## Volume per atom and estimated Vickers hardness computed for a set of crystals of space group P3m1 that contain arsenic

This table gives computed volume per atom and estimated Vickers hardness for 9 crystals of space group P3m1 that contain arsenic. The calculations used r2SCAN as implemented in VASP 6.6.1.

| crystal | volume per atom (Å³) | estimated Vickers hardness (GPa) |
|---|---|---|
| Al3SbAs2 | 25.008 | 6 |
| AlGa5As6 | 22.786 | 7 |
| AlB2As3 | 16.639 | 12 |
| GaB2SbAs2 | 18.197 | 11 |
| GaInAs2 | 25.624 | 5 |
| Al3AsPN | 17.527 | 7 |
| Ga3SbAsP | 23.849 | 6 |
| AlGaInAs3 | 24.648 | 6 |
| Al6SbAs5 | 23.913 | 6 |

At 25.624 Å³, GaInAs2 shows the largest volume per atom of the set. AlB2As3 shows the smallest, with 16.639 Å³. A higher estimated Vickers hardness usually goes with a smaller volume per atom in this set. GaB2SbAs2 and Al3AsPN run against this trend. GaB2SbAs2 has the higher estimated Vickers hardness (11 GPa against 7 GPa). Yet its volume per atom is larger (18.197 Å³ against 17.527 Å³).